## Effective hole mass, density and lattice parameter a for a set of crystals of space group Ama2

The table lists effective hole mass, density and lattice parameter a for 8 crystals of space group Ama2. All values were calculated with PBEsol in GPAW.

| crystal | hole mass (mₑ) | density (g/cm³) | a (Å) |
|---|---|---|---|
| Ag2GePbO4 | 2.54 | 7.87 | 8.93 |
| GaInCdS4 | 0.47 | 4.20 | 8.06 |
| ZnIn2Se4 | 0.25 | 5.49 | 8.03 |
| In2CdS4 | 0.44 | 4.44 | 7.96 |
| Ga2HgS4 | 0.39 | 4.91 | 7.72 |
| Ga2CdS4 | 0.49 | 4.01 | 7.69 |
| TaTlCu2S4 | 1.05 | 5.94 | 7.29 |
| CsAg2Br2Cl | 1.29 | 4.74 | 5.68 |

The largest effective hole mass belongs to Ag2GePbO4. The smallest belongs to ZnIn2Se4. In these data, the effective hole mass does not follow the density in any clear way. For the 5 crystals that contain sulfur, the mean effective hole mass is 0.57 mₑ. For the rest it is 1.36 mₑ.